## Table of mean nearest-neighbour distance, lattice parameter b and lattice parameter c for crystals of space group Cccm

In this exercise we look at 6 crystals of space group Cccm. Their mean nearest-neighbour distance, lattice parameter b and lattice parameter c were calculated with PBE, using GPAW, and are listed in the table.

```
crystal    mean nearest-neighbour distance (Å)    b (Å)  c (Å)
ScGeSbTe4                                 2.96  11.9099  8.479
ScInGeTe4                                 2.95  12.0841  8.466
Sc2GeTe4                                  2.91  11.7273  8.323
SrAl3Ga                                   2.81  11.1134  6.368
Al4CuAu                                   2.62   8.8341  8.681
ZrHfTi2N4                                 2.19   8.8345  6.264
```

A larger mean nearest-neighbour distance mostly goes with a larger lattice parameter b in this table. ScGeSbTe4 goes against this tendency. Its mean nearest-neighbour distance is larger than that of ScInGeTe4 (2.96 Å against 2.95 Å), yet its lattice parameter b, 11.9099 Å, is smaller than the 12.0841 Å of ScInGeTe4.

At the top of the range of lattice parameter b is ScInGeTe4 with 12.0841 Å. At the bottom is Al4CuAu with 8.8341 Å. Averaged over the 3 crystals that contain tellurium, the lattice parameter b is 11.9071 Å, compared with 9.5940 Å for the rest.